# Table of degree of spin polarisation near the Fermi level, net spin moment per atom and density of states near the Fermi level for crystals that contain cobalt

What follows are calculated degree of spin polarisation near the Fermi level, net spin moment per atom and density of states near the Fermi level for 11 crystals that contain cobalt. I did the calculations in VASP 6.6.1 at the LAK level. The structures themselves come from an earlier relaxation with PBEsol. The mean atomic mass is not something I calculated. It follows directly from the formula.

```
crystal            degree of spin polarisation (%)  net moment per atom (μB)  DOS within 0.2 eV of the Fermi level (states/eV per atom)  mean atomic mass (u)
MnCo3 (Pmmm)                                  60.2                       2.2                                                        0.6                 57.93
MnCoRu2Ge2 (P3m1)                             34.4                       0.8                                                        0.4                 76.88
Co2Ru2Si3Ge (Pm)                              56.3                       0.3                                                        0.4                 59.61
MnCo2Pd2 (R3m)                                56.3                       1.7                                                        0.6                 77.13
Co3Cu3Pt2 (P4mm)                              59.5                       0.8                                                        0.5                 94.70
Co3Ni3Pt2 (Pm)                                65.7                       1.1                                                        0.8                 92.88
LaCo5 (P6/mmm)                                75.1                       1.3                                                        1.2                 72.26
Co2NiRu (P4/mmm)                              45.9                       1.6                                                        0.8                 69.41
CoPd (WC type)                                74.7                       1.1                                                        0.9                 82.68
Fe2CoNi4Pt (Pmmm)                             24.9                       1.4                                                        0.3                 75.06
AlCo2Ru (Heusler)                             52.1                       1.2                                                        0.2                 61.48
```

- The spread in density of states near the Fermi level is set by LaCo5, at 1.2 states/eV per atom, and AlCo2Ru, at 0.2 states/eV per atom.
- I see a general trend: a higher degree of spin polarisation near the Fermi level usually comes with a higher density of states near the Fermi level.
- Compare Co3Cu3Pt2 with Co2NiRu. The degree of spin polarisation near the Fermi level of Co3Cu3Pt2 is 59.5 %, that of Co2NiRu 45.9 %, but the density of states near the Fermi level of Co3Cu3Pt2, 0.5 states/eV per atom, is lower than that of Co2NiRu, 0.8 states/eV per atom.
- AlCo2Ru is another exception: its degree of spin polarisation near the Fermi level is higher than that of MnCoRu2Ge2 (52.1 % against 34.4 %), yet its density of states near the Fermi level is lower (0.2 states/eV per atom against 0.4 states/eV per atom).